Calculated minimum direct gap, electron affinity and ionisation energy of films that contain gallium

We calculated the minimum direct gap, electron affinity and ionisation energy of 8 films that contain gallium. The method was rev-vdW-DF2, and the program was VASP. Before these calculations, all structures had been relaxed with PBEsol.

| crystal | crystal structure | film | minimum direct gap (eV) | electron affinity (eV) | ionisation energy (eV) |
|---|---|---|---|---|---|
| LuGaO3(001) | C2/m | 17.9 Å | 1.7 | 4.9 | 6.580 |
| GaP(110) | – | 10 Å, P at the surface | 1.7 | 4.6 | 5.473 |
| AlGa2As3(100) | Imm2 | 10.1 Å | 1.2 | 4.5 | 5.207 |
| Ga2O3(0001) | R-3c | 11.2 Å | 2.8 | 4.3 | 7.138 |
| GaAs(110) | zinc blende | 4.0 Å | 1.7 | 3.9 | 5.331 |
| GaAlN2(11-20) | P3m1 | 9.4 Å | 2.3 | 3.8 | 6.048 |
| Sc2GaN3(10-10) | P-3m1 | 5.4 Å | 2.1 | 3.6 | 5.444 |
| Y2ScGaN4(010) | Cm | 8.1 Å | 0.6 | 3.1 | 3.694 |

The ionisation energy and the minimum direct gap tend to rise together. A higher ionisation energy usually comes with a larger minimum direct gap. Sc2GaN3(10-10) and LuGaO3(001) are a counterexample. With 6.580 eV against 5.444 eV, LuGaO3(001) has the higher ionisation energy. But its minimum direct gap is smaller: 1.7 eV, against 2.1 eV for Sc2GaN3(10-10).